### Calculated distance to the site's neighbours and change in volume per atom of point defects in crystals that contain tantalum

The table below gives the distance to the site's neighbours and change in volume per atom of 11 point defects in crystals that contain tantalum, calculated with PBEsol in GPAW 26.7.0.

```
crystal,crystal structure,defect,mean distance to neighbours (Å),change in volume (%)
Ta6SnPb,Pm-3,"Ga-doped, cell of 32 atoms",2.8627,-1.04
LiTaS2,P6_3/mmc,"Na-doped, cell of 32 atoms",2.6340,1.94
TaNbP2,Pc,25% Si,2.5504,1.65
TaNb3N4,Imm2,16.7% Bi,2.4128,5.04
ZrTa4C5,R-3m,"Hf-doped, cell of 40 atoms",2.2884,-0.13
TaV2,I4_1/amd,"25% Hf, −1.5% biaxial strain in the (001) plane",2.5699,6.06
TaNbSb2,Imm2,20% W,2.7497,-0.79
TaWMoP3,Cm,5.56% C,2.3486,-1.46
TaNbC2,R-3m,"W-doped, cell of 32 atoms",2.2030,-0.47
Ti3Ta2Nb3C4,P3m1,25% Cl,2.7658,8.94
TaAs2,C2/m,4.17% P,2.6556,-0.46
```

The largest change in volume per atom belongs to Ti3Ta2Nb3C4 with 25% Cl (8.94 %), and the smallest change in volume per atom to TaWMoP3 with 5.56% C (-1.46 %). In this table, the change in volume per atom and the distance to the site's neighbours do not appear to be related in any clear way.